Band gap and mean nearest-neighbour distance for a set of crystals that contain cadmium

We calculated the band gap and mean nearest-neighbour distance of 7 crystals that contain cadmium with WC in SIESTA and give the results in the table.

```
crystal            band gap (eV)  mean nearest-neighbour distance (Å)
Zn4CdGeO6 (R3)               2.0                                1.964
CdHgO2 (R-3m)                0.2                                2.067
Zn3CdS4 (P3m1)               1.7                                2.338
CdNi4Ge (P-6m2)              0.0                                2.411
Al8Cd2NiPt (P2/m)            0.0                                2.485
Cd2AsCl (R3m)                0.0                                2.589
InCd2Pd (F-43m)              0.0                                2.893
```

The mean nearest-neighbour distance and the band gap tend to run against each other. A larger mean nearest-neighbour distance usually comes with a smaller band gap. One case against the tendency: Zn3CdS4 has a mean nearest-neighbour distance of 2.338 Å and CdHgO2 one of 2.067 Å, but the band gap of Zn3CdS4 (1.7 eV) is larger than that of CdHgO2 (0.2 eV). Of the crystals in the table, InCd2Pd has the largest mean nearest-neighbour distance, 2.893 Å, and Zn4CdGeO6 the smallest, 1.964 Å.